The table lists the degree of spin polarisation near the Fermi level and density of states near the Fermi level of 7 crystals of space group C2/m. All values were calculated with vdW-DF-C09 in SIESTA 5.4.2. The atomic positions and cell shapes had been optimised with PBEsol in advance.

```
crystal   degree of spin polarisation (%)  DOS within 0.2 eV of the Fermi level (states/eV per atom)
Al6WMo                                1.7                                                       0.65
FeNi                                 54.3                                                       0.86
NiAu                                 58.2                                                       1.22
Fe4Ni3Pt                             38.6                                                       0.61
Cr2CoSe4                             42.5                                                       0.46
Co4Ru                                18.1                                                       1.52
Co7Cu                                71.3                                                       1.11
```

The degree of spin polarisation near the Fermi level varies without a clear dependence on the density of states near the Fermi level.